Below you will find 8 crystals of space group P6_3mc that contain carbon. Their lattice parameter a, minimum optical phonon frequency and effective hole mass were calculated with r2SCAN, and the unnamed code was the program used.

| crystal | a (Å) | min. optical phonon at Γ (cm⁻¹) | hole mass (mₑ) |
|---|---|---|---|
| YScCO | 3.5436 | 79.8 | 1.18 |
| TiSiC2 | 3.2273 | 106.4 | 0.69 |
| YAlCO | 3.4397 | 105.7 | 0.63 |
| YInCO | 3.6030 | 59.0 | 0.53 |
| YGaCO | 3.4717 | 86.7 | 0.47 |
| HfSiC2 | 3.3579 | 51.1 | 0.47 |
| TiC | 3.1547 | -52.0 | 0.28 |
| SnC | 3.5680 | 58.6 | 0.22 |

Looking down the column, YInCO has the largest lattice parameter a in the table (3.6030 Å), while TiC has the smallest (3.1547 Å). Next, look at minimum optical phonon frequency against lattice parameter a. Here the values do not follow any clear pattern. Of the crystals listed, 4 contain oxygen. Their mean lattice parameter a is 3.5145 Å, while the others have a mean of 3.3270 Å.

Some phonon frequencies in a table like this one can be negative. By convention these stand for imaginary frequencies, which show that the structure is not stable in this form.